### The band gap and Debye temperature of crystals that contain nickel

The table below lists the band gap and Debye temperature of 9 crystals that contain nickel, all calculated with r2SCAN+rVV10 in VASP.

| crystal | structure | band gap (eV) | elastic Debye temperature (K) |
|---|---|---|---|
| ZrNi3 | Cu3Au type | 0.0 | 400.0 |
| GaNi3 | Cu3Au type | 0.0 | 470.1 |
| KNiF3 | cubic perovskite | 2.4 | 479.6 |
| Ba2NiMoO6 | Fm-3m | 2.1 | 486.6 |
| Ni3Ge | Cu3Au type | 0.0 | 490.2 |
| NiSb2O6 | P-31m | 1.9 | 507.3 |
| TiNi3 | Cu3Au type | 0.0 | 540.2 |
| Ni3Si | Cu3Au type | 0.0 | 584.3 |
| NiAs2O6 | P-31m | 2.6 | 650.0 |

Of all the crystals here, NiAs2O6 has the highest Debye temperature, at 650.0 K, and ZrNi3 the lowest Debye temperature, at 400.0 K. Plotting the band gap against the Debye temperature for these crystals would give a scatter with no clear trend. Although Ba2NiMoO6 and Ni3Ge barely differ in Debye temperature (486.6 K and 490.2 K), their band gap is clearly different (2.1 eV and 0.0 eV).